# Computed mean nearest-neighbour distance, surface energy and density of states near the Fermi level of films with (001) faces

Using PBEsol in Quantum ESPRESSO, we computed the mean nearest-neighbour distance, surface energy and density of states near the Fermi level of 9 films with (001) faces. The table summarizes these results.

| crystal | crystal structure | film | mean nearest-neighbour distance (Å) | surface energy (J/m²) | DOS within 0.2 eV of the Fermi level (states/eV per atom) |
|---|---|---|---|---|---|
| RhRu(001) | C2/m | 12.3 Å | 2.601 | 2.979 | 1.337 |
| Ta2MoSi6(001) | C222 | 19.6 Å | 2.543 | 2.503 | 0.497 |
| TaC(001) | rock salt | 8.9 Å | 2.124 | 1.876 | 0.307 |
| Zr2HfN3(001) | I4/mmm | 13.6 Å | 2.213 | 1.707 | 0.320 |
| ReTe2(001) | Pa-3 | 9.8 Å | 2.626 | 0.711 | 0.584 |
| YSb(001) | rock salt | 15.3 Å | 3.021 | 0.642 | 0.145 |
| Li(001) | fcc | 6.5 Å | 3.051 | 0.512 | 0.600 |
| ScSe(001) | rock salt | 13.5 Å | 2.648 | 0.456 | 0.585 |
| NaHg(001) | Cmcm | 5.1 Å | 3.048 | 0.300 | 0.391 |

In most cases, the crystals with a higher surface energy have a smaller mean nearest-neighbour distance. RhRu(001) and TaC(001) form an exception. RhRu(001) leads in surface energy, with 2.979 J/m² against 1.876 J/m². Its mean nearest-neighbour distance is larger nonetheless, with 2.601 Å against 2.124 Å. The mean nearest-neighbour distance reaches its maximum of 3.051 Å for Li(001). Its minimum, 2.124 Å, belongs to TaC(001).